## Computed formation energy, Poisson's ratio, mean nearest-neighbour distance and Debye temperature for a set of crystals that contain copper

For 8 crystals that contain copper, the formation energy, Poisson's ratio, mean nearest-neighbour distance and Debye temperature were calculated with MACE-MPA-0 in MACE 0.3.16. The values are given below.

| crystal | structure | formation energy (eV/atom) | Poisson's ratio | mean nearest-neighbour distance (Å) | elastic Debye temperature (K) |
|---|---|---|---|---|---|
| NiCu3Ag2Sn2 | Pm | 0.04 | 0.3801 | 2.693 | 217.65 |
| Co3CuTe4 | P2/m | −0.05 | 0.3290 | 2.628 | 250.64 |
| Ti2AlCu | P4/mmm | −0.23 | 0.3084 | 2.742 | 427.25 |
| CoCu2Ag | P6/mmm | 0.54 | 0.3273 | 2.540 | 282.99 |
| NiCu2Hg | P4/mmm | 0.14 | 0.3329 | 2.682 | 279.65 |
| CuAgIrMo | P3m1 | 0.10 | 0.3513 | 2.693 | 271.74 |
| Cu2BiCl | R3m | −0.08 | 0.3881 | 2.404 | 153.94 |
| Cr6Cu2CN | Fm-3m | −0.03 | 0.2933 | 2.050 | 553.91 |

No clear relation between the Poisson's ratio and the mean nearest-neighbour distance is seen in this table.

Calculations of this kind do not show whether all of these crystals can be made. Some of them exist only on paper.